Here we compare 12 crystals of space group P3m1 by their elastic constant C12 and c-axis thermal expansion coefficient at 300 K. The values are not measured but calculated, with PET-OMAD-S in UPET 0.3.1.

```
crystal   C12 (GPa)  c-axis thermal expansion coefficient at 300 K (×10⁻⁶/K)
BaAlGeH          31                                                     28.4
In2SbAs          35                                                     -6.2
Al4Sb3As         39                                                     -5.3
Ga4SbAs3         40                                                      8.9
MgZnSeS          44                                                      4.0
Al4SbAs3         44                                                      7.7
MgCdSeS          47                                                     10.3
AlIn3P4          51                                                     -0.3
Al2GaP3          53                                                      4.1
Ga3P2N           61                                                      3.0
AlB2SbP2         62                                                      0.9
ScAlInN3        136                                                      6.4
```

No crystal in the table exceeds ScAlInN3 in elastic constant C12, which reaches 136 GPa there, and none falls below BaAlGeH, at 31 GPa. There is no obvious connection here between c-axis thermal expansion coefficient at 300 K and elastic constant C12. The mean elastic constant C12 is 74 GPa for the 3 crystals that contain indium and 47 GPa for the rest of the table.

Not every crystal considered here is necessarily one that can be made. Calculations of this type do not decide the question, and some of the crystals exist only on paper.